Calculations with PBEsol in the unnamed code gave the maximum zone-centre phonon frequency without LO shift and elastic constant C33 of 13 crystals of space group P4/nmm, which are listed in the table.

```
crystal     max. phonon at Γ, no LO shift (cm⁻¹)  C33 (GPa)
ThSO                                         479        201
NaSnP                                        239         38
BaSrHfTiO6                                   885        346
ThCu2Ge2                                     252        165
NbRuN                                        581        451
LaGaRu                                       235         85
ZrNiGe2                                      272        192
WSiAs                                        454        313
Lu2BiN                                       522        139
HfTiGe                                       264        278
TiVGe                                        324        336
YScSb                                        256        158
ScTiSi                                       327        229
```

Of all entries, BaSrHfTiO6 had the highest maximum zone-centre phonon frequency without LO shift, at 885 cm⁻¹, and LaGaRu the lowest, at 235 cm⁻¹. A higher elastic constant C33 tended to go with a higher maximum zone-centre phonon frequency without LO shift in this table. An example that did not follow was HfTiGe against Lu2BiN. The elastic constant C33 was 278 GPa for HfTiGe and 139 GPa for Lu2BiN, yet the maximum zone-centre phonon frequency without LO shift of HfTiGe (264 cm⁻¹) was lower than that of Lu2BiN (522 cm⁻¹).